Effective electron mass, band gap, effective hole mass and electron affinity of sheets that contain germanium

Below are 10 sheets that contain germanium. Their effective electron mass, band gap, effective hole mass and electron affinity were calculated with rev-vdW-DF2. The program was VASP.

| crystal | form | electron mass (mₑ) | band gap (eV) | hole mass (mₑ) | electron affinity (eV) |
|---|---|---|---|---|---|
| GeAs | 2 layers | 0.13 | 0.7 | 0.5 | 4.3 |
| GeSnSb4Te8 | single layer | 0.10 | 0.5 | 0.4 | 4.4 |
| GeH | 2 layers | 0.04 | 0.9 | 0.1 | 4.2 |
| Ge3SnSe4 | 2 layers | 0.20 | 0.9 | 0.3 | 3.9 |
| GeSiO3 | single layer | 1.25 | 4.2 | 1.7 | 1.8 |
| Sc2Ge2S5 | 2 layers | 0.26 | 1.0 | 0.8 | 5.2 |
| TlGeF3 | 2 layers | 0.86 | 3.4 | 1.1 | 2.6 |
| TiGeO3 | single layer | 3.08 | 1.8 | 1.3 | 4.1 |
| GeI2 | 4 layers | 0.21 | 2.0 | 3.7 | 4.0 |
| GeO | 2 layers | 0.38 | 1.5 | 1.7 | 3.7 |

Crystals with a larger band gap mostly have a larger effective electron mass as well. An exception is TlGeF3. Its band gap of 3.4 eV is larger than the 1.8 eV of TiGeO3. Its effective electron mass of 0.86 mₑ is smaller than the 3.08 mₑ of TiGeO3.